# Results for films with (10-10) faces: ionisation energy, minimum direct gap and electron affinity

This table gives the ionisation energy, minimum direct gap and electron affinity of 12 films with (10-10) faces as calculated with PBE+D3 in CP2K. The structures used here had been relaxed beforehand with a different method, PBE.

```json
[
  {"crystal": "Al3Ga3Sb3As2P(10-10)", "crystal structure": "P31m", "film": "18.8 Å", "ionisation energy (eV)": 4.432, "minimum direct gap (eV)": 0.809, "electron affinity (eV)": 3.94},
  {"crystal": "SiC(10-10)", "crystal structure": "P6_3mc", "film": "5.4 Å, H-capped", "ionisation energy (eV)": 5.089, "minimum direct gap (eV)": 3.240, "electron affinity (eV)": 1.85},
  {"crystal": "MgZnO2(10-10)", "crystal structure": "R-3m", "film": "3.5 Å", "ionisation energy (eV)": 5.571, "minimum direct gap (eV)": 1.368, "electron affinity (eV)": 4.21},
  {"crystal": "ZnS(10-10)", "crystal structure": "wurtzite", "film": "10.0 Å", "ionisation energy (eV)": 6.053, "minimum direct gap (eV)": 2.232, "electron affinity (eV)": 3.82},
  {"crystal": "AlInS3(10-10)", "crystal structure": "R-3", "film": "5.5 Å", "ionisation energy (eV)": 6.384, "minimum direct gap (eV)": 1.734, "electron affinity (eV)": 4.67},
  {"crystal": "GaAs(10-10)", "crystal structure": "wurtzite", "film": "14.1 Å", "ionisation energy (eV)": 4.889, "minimum direct gap (eV)": 0.653, "electron affinity (eV)": 4.24},
  {"crystal": "CdS(10-10)", "crystal structure": "wurtzite", "film": "10.9 Å", "ionisation energy (eV)": 5.949, "minimum direct gap (eV)": 1.463, "electron affinity (eV)": 4.49},
  {"crystal": "MgTe(10-10)", "crystal structure": "wurtzite", "film": "16.0 Å", "ionisation energy (eV)": 5.986, "minimum direct gap (eV)": 2.284, "electron affinity (eV)": 3.70},
  {"crystal": "GaInBiI(10-10)", "crystal structure": "P6_3mc", "film": "13.2 Å", "ionisation energy (eV)": 4.849, "minimum direct gap (eV)": 0.371, "electron affinity (eV)": 4.54},
  {"crystal": "AlN(10-10)", "crystal structure": "–", "film": "14 Å, Al at the surface", "ionisation energy (eV)": 5.683, "minimum direct gap (eV)": 2.804, "electron affinity (eV)": 2.99},
  {"crystal": "ZnTe(10-10)", "crystal structure": "–", "film": "11 Å, Te at the surface", "ionisation energy (eV)": 5.210, "minimum direct gap (eV)": 1.570, "electron affinity (eV)": 3.64},
  {"crystal": "Zn3Te2Se(10-10)", "crystal structure": "–", "film": "11 Å, Se at the surface", "ionisation energy (eV)": 5.485, "minimum direct gap (eV)": 1.393, "electron affinity (eV)": 4.09}
]
```

As a rule, where the minimum direct gap is larger, the electron affinity is smaller. Compare AlInS3(10-10) with Al3Ga3Sb3As2P(10-10): although AlInS3(10-10) has the larger minimum direct gap, 1.734 eV as opposed to 0.809 eV, its electron affinity (4.67 eV) is larger than that of Al3Ga3Sb3As2P(10-10) (3.94 eV). The largest minimum direct gap in this set belongs to SiC(10-10) (3.240 eV) and the smallest to GaInBiI(10-10) (0.371 eV). A mean minimum direct gap of 0.611 eV is found for the 3 crystals that contain gallium, compared with 2.010 eV for all others.